Calculated maximum atomic spin moment, degree of spin polarisation near the Fermi level and density of states near the Fermi level (method PBE, code SIESTA 5.4.2) are tabulated for 13 crystals that contain cobalt.

| crystal | max. spin moment of an atom (μB) | degree of spin polarisation (%) | DOS within 0.2 eV of the Fermi level (states/eV per atom) |
|---|---|---|---|
| CrCoF4 (Cmmm) | 3.38 | 100.00 | 0.720 |
| MnCoPd2 (Pmmm) | 3.76 | 66.11 | 0.827 |
| Fe2CoRh (Cmcm) | 2.97 | 69.63 | 0.854 |
| CoCu3 (Pmmm) | 1.58 | 65.07 | 0.863 |
| Co3Ni2Cu2 (I4mm) | 1.72 | 65.74 | 1.003 |
| Co5Pd3 (P-6m2) | 1.85 | 58.08 | 1.054 |
| FeCo2Ni2 (I4/mmm) | 2.61 | 70.99 | 1.097 |
| In2Co3 (R-3m) | 1.34 | 62.52 | 1.155 |
| Co3N (P6_322) | 1.02 | 56.41 | 1.184 |
| Co3Ir (R-3m) | 1.74 | 40.02 | 1.277 |
| Co2Pt3Rh (P4/mmm) | 1.97 | 20.02 | 1.351 |
| YCo4Ni (P-6m2) | 1.51 | 76.20 | 1.373 |
| Co2W (cubic Laves) | 0.52 | 20.21 | 1.663 |

Across the table, the density of states near the Fermi level largely falls as the maximum atomic spin moment rises. Co2Pt3Rh has a larger maximum atomic spin moment than CoCu3, 1.97 μB against 1.58 μB, but a higher density of states near the Fermi level, 1.351 states/eV per atom against 0.863 states/eV per atom. This runs against the trend. FeCo2Ni2 and Co3Ni2Cu2 also depart from the trend. The maximum atomic spin moment of FeCo2Ni2 is larger, 2.61 μB compared with 1.72 μB, but its density of states near the Fermi level of 1.097 states/eV per atom is higher than the 1.003 states/eV per atom of Co3Ni2Cu2. The density of states near the Fermi level ranges from 0.720 states/eV per atom for CrCoF4 to 1.663 states/eV per atom for Co2W.